Calculations with PBEsol in the unnamed code supply the minimum optical phonon frequency and phonon-limited resistivity at 300 K of 12 crystals that contain platinum, and these values make up the table below.

\begin{tabular}{lrrr}
\hline
crystal & structure & min. optical phonon at Γ (cm⁻¹) & resistivity from phonons at 300 K (μΩ cm) \\
\hline
Ag3Pt & P6\_3/mmc & 67 & 3 \\
Cu6PtRh & P-6m2 & 71 & 9 \\
PtRu3 & P-6m2 & 86 & 10 \\
AgPtMo6 & Pm-3 & 98 & 47 \\
Pd5Pt3 & R-3m & 100 & 9 \\
Al5Pt & I4/mcm & 108 & 16 \\
Al3Pt2 & P-3m1 & 111 & 6 \\
Al3CuPt & P3m1 & 115 & 9 \\
LuPt3 & Cu3Au type & 123 & 14 \\
ScPt3 & Cu3Au type & 126 & 15 \\
V7Pt & Im-3m & 157 & 17 \\
LiPt & WC type & 204 & 4 \\
\hline
\end{tabular}

For these crystals, knowing the phonon-limited resistivity at 300 K tells us little about the minimum optical phonon frequency. Of the crystals in the table, AgPtMo6 has the highest phonon-limited resistivity at 300 K, at 47 μΩ cm, and Ag3Pt the lowest, at 3 μΩ cm.